Below we give the maximum atomic spin moments for 9 crystals of space group Fm-3m that contain fluorine, as calculated with r2SCAN in VASP. The crystal structures come from a prior relaxation with PBE+U. The mean atomic mass column reflects the composition only and is not a result of the calculations.

| crystal | mean atomic mass (u) | max. spin moment of an atom (μB) |
|---|---|---|
| K3CrF6 | 28.33 | 2.87 |
| RbFeCu2F6 | 38.24 | 4.29 |
| Rb3CrF6 | 42.24 | 2.87 |
| Rb2CrAgF6 | 44.48 | 2.88 |
| Rb2NiAgF6 | 45.15 | 1.51 |
| Cs2KNiF6 | 47.76 | 2.21 |
| Cs2RbCrF6 | 51.73 | 2.87 |
| Cs3CrF6 | 56.47 | 2.87 |
| Tl3FeF6 | 78.30 | 4.26 |

No systematic connection between mean atomic mass and maximum atomic spin moment appears in these data.